Calculations with PBE in VASP gave the volume per atom and density of 13 crystals that contain oxygen, which are listed in the table. The column of mean atomic mass was derived from the chemical formula alone and was not calculated.

```
crystal  structure  mean atomic mass (u)  volume per atom (Å³)  density (g/cm³)
Bi6O        P6/mmm                181.41                 33.82            8.907
Ho2O          C2/c                115.29                 19.53            9.802
Sn2PbO3         P1                 82.10                 19.69            6.924
La3Si2O     P6/mmm                 81.48                 35.01            3.865
Sn3PbO4       P4mm                 78.42                 19.64            6.630
Nb4O3        Pm-3m                 59.95                 12.20            8.159
GeSn2O3     Pmn2_1                 59.67                 18.19            5.448
Ga2GeO2     P6/mmm                 48.81                 22.10            3.668
TaAlO4        C2/m                 45.32                 12.09            6.225
Cu3O2       I4/mmm                 44.53                 12.19            6.066
Cu3O2       P4/mmm                 44.53                 12.11            6.106
Mg8O7         Imm2                 20.43                 10.68            3.177
H3BrO          R3m                 19.79                 15.67            2.097
```

In most pairs of crystals, the one with the higher mean atomic mass also had the higher density. Not every pair followed it. La3Si2O had a higher mean atomic mass than TaAlO4 (81.48 u against 45.32 u), but a density of 3.865 g/cm³, which was lower than the 6.225 g/cm³ of TaAlO4. Although the atoms of La3Si2O are heavier than those of TaAlO4, La3Si2O has the lower density. This is because its volume per atom, 35.01 Å³, exceeds that of TaAlO4, 12.09 Å³, by enough to outweigh the greater mass.